Crystals of space group P6/mmm that contain silicon: computed lattice parameter a, formation energy and density

For 6 crystals of space group P6/mmm that contain silicon, the lattice parameter a, formation energy and density were calculated with r2SCAN+rVV10 using the unnamed code. The values are given below. Unlike the other columns, the mean atomic mass is taken from the formula rather than from the calculations.

```
crystal	a (Å)	mean atomic mass (u)	formation energy (eV/atom)	density (g/cm³)
NbSi2	4.36	50	-0.05	5.703
Co6MoSi6	4.77	48	-0.38	7.014
Ni6MoSi6	4.81	47	-0.47	6.849
Ru6MoSi6	5.31	67	-0.24	7.976
Pd6MoSi6	5.34	69	-0.23	7.906
LaIr3Si2	5.62	129	-1.00	12.818
```

Where a crystal has a higher density than another, its lattice parameter a is in most cases larger as well. Exceptions exist, such as Co6MoSi6 compared with Ni6MoSi6. The density of Co6MoSi6 (7.014 g/cm³) is higher than that of Ni6MoSi6 (6.849 g/cm³), but its lattice parameter a (4.77 Å) is smaller than 4.81 Å. Of all entries, LaIr3Si2 has the largest lattice parameter a, at 5.62 Å, while NbSi2 has the smallest lattice parameter a, at 4.36 Å.